Computed volume per atom and density of crystals that contain arsenic

We calculate the volume per atom and density of 18 crystals that contain arsenic with PBEsol, using VASP 6.6.1, and collect the results in the table below. The mean atomic mass does not come from the calculations. It follows from the formula.

```
crystal        structure  volume per atom (Å³)  mean atomic mass (u)  density (g/cm³)
TaCu3As2I2          Cmm2                23.861                    97              6.7
AlIn5As5P           Pmm2                26.779                    84              5.2
GaIn2SbAsP            Pc                27.410                    88              5.3
CeGaNi2As           I4mm                16.054                    80              8.3
Ge2SnAs             Pmm2                20.882                    85              6.7
Al4Ga3As2P5          R3m                21.017                    44              3.5
Al5Ga2In3As10         Pm                24.371                    68              4.7
Ga2Sb2As3P            Cm                23.616                    80              5.6
In4SbAsP2             Pm                28.315                    90              5.3
Al4AsN3             Amm2                13.003                    28              3.6
CdSnAsP              R3m                26.679                    84              5.2
Al5As2P2N            R3m                19.247                    36              3.1
B4Sb3As            I-42m                16.768                    60              6.0
AlInAsN             Pmm2                18.151                    58              5.3
Al2GaIn5As8           Pm                26.056                    81              5.2
AlB5As6               Pm                15.069                    44              4.9
TaNbAs4             P2/c                17.698                    96              9.0
Rb2VAsP             Immm                27.266                    66              4.0
```

The density is highest for TaNbAs4, at 9.0 g/cm³, and lowest for Al5As2P2N, at 3.1 g/cm³. In most cases a higher mean atomic mass comes with a higher density.

A case that does not fit is the comparison of AlIn5As5P (mean atomic mass 84 u, density 5.2 g/cm³) with B4Sb3As (mean atomic mass 60 u, density 6.0 g/cm³), where the higher mean atomic mass is accompanied by a lower density. The crystal AlIn5As5P is less dense than B4Sb3As even though its atoms are heavier. The reason is that they take up more room, 26.779 Å³ per atom against 16.768 Å³, and density is the mean atomic mass divided by the volume per atom. For the 8 crystals that contain aluminium, the mean density is 4.4 g/cm³, compared with 6.2 g/cm³ for the rest. Close values of the mean atomic mass (80 u for CeGaNi2As, 81 u for Al2GaIn5As8) do not bring close values of the density, which are 8.3 g/cm³ and 5.2 g/cm³.